Calculated transverse speed of sound, elastic constant C44, effective hole mass and effective electron mass of crystals with the zinc-blende structure

Each of the 7 crystals with the zinc-blende structure below appears with its transverse speed of sound, elastic constant C44, effective hole mass and effective electron mass, computed with PBEsol in CP2K 2026.2.

```
crystal  transverse speed of sound (km/s)  C44 (GPa)  hole mass (mₑ)  electron mass (mₑ)
ZnSe                                2.356      40.69           0.198               0.082
GeC                                 5.025     182.59           0.341               0.316
CuI                                 1.721      26.13           0.338               0.128
CuCl                                1.208       6.58           0.528               0.158
AlAs                                3.275      49.89           0.218               0.307
SiC                                 7.692     245.43           0.494               0.279
ZnTe                                2.076      32.27           0.165               0.073
```

Every crystal holds the same place whether the table is sorted by elastic constant C44 or by transverse speed of sound. Among these crystals, the highest transverse speed of sound belongs to SiC, at 7.692 km/s, and the lowest to CuCl, at 1.208 km/s.